### Crystals of space group I4/mmm: minimum direct gap and lattice parameter a

For 9 crystals of space group I4/mmm, minimum direct gap and lattice parameter a were computed with rSCAN, using VASP, and are collected below. For reference, the mean atomic mass is read off the formula rather than calculated.

| crystal | minimum direct gap (eV) | mean atomic mass (u) | a (Å) |
|---|---|---|---|
| Zr2Hf3O10 | 4.05 | 58.5 | 3.5711 |
| Sc2TeO2 | 1.99 | 49.9 | 3.7137 |
| Sc2SO2 | 2.76 | 30.8 | 3.5531 |
| Pb3Te2S | 0.54 | 151.5 | 4.5068 |
| CaC2 | 2.71 | 21.4 | 3.8628 |
| BaC2 | 2.60 | 53.8 | 4.3862 |
| Pb5SeS4 | 0.60 | 124.3 | 4.2420 |
| Sc2SeO2 | 2.45 | 40.2 | 3.6108 |
| SnPb2Se3 | 0.15 | 128.3 | 4.3251 |

Crystals with a larger minimum direct gap tend to have a smaller lattice parameter a, though not in every case. Not every pair follows the tendency. The minimum direct gap of CaC2 is larger than that of Sc2SeO2 (2.71 eV versus 2.45 eV), while its lattice parameter a of 3.8628 Å is larger than the 3.6108 Å of Sc2SeO2. Looking down the minimum direct gap column, the values run from 0.15 eV for SnPb2Se3 to 4.05 eV for Zr2Hf3O10.